**Calculated density and lattice parameter a of crystals of space group I-42m**

Calculated values of density and lattice parameter a for 6 crystals of space group I-42m are collected in the table. The calculations used HSE12s in the unnamed plane-wave code. The mean atomic mass needs no calculation of the crystal, since the formula fixes it.

```
crystal,mean atomic mass (u),density (g/cm³),a (Å)
Al4CN2O,20.5,3.20,4.368
Ga4CN2O,41.9,5.98,4.505
In4CN2O,64.4,6.81,4.972
CdAu2SiTe4,130.6,7.03,6.317
CdAu2SnTe4,141.9,7.10,6.445
CdAu2GeTe4,136.2,7.16,6.360
```

Ranking the crystals by mean atomic mass gives the same sequence as ranking them by lattice parameter a, with no exception. The 3 crystals that contain cadmium have a mean lattice parameter a of 6.374 Å, the others one of 4.615 Å.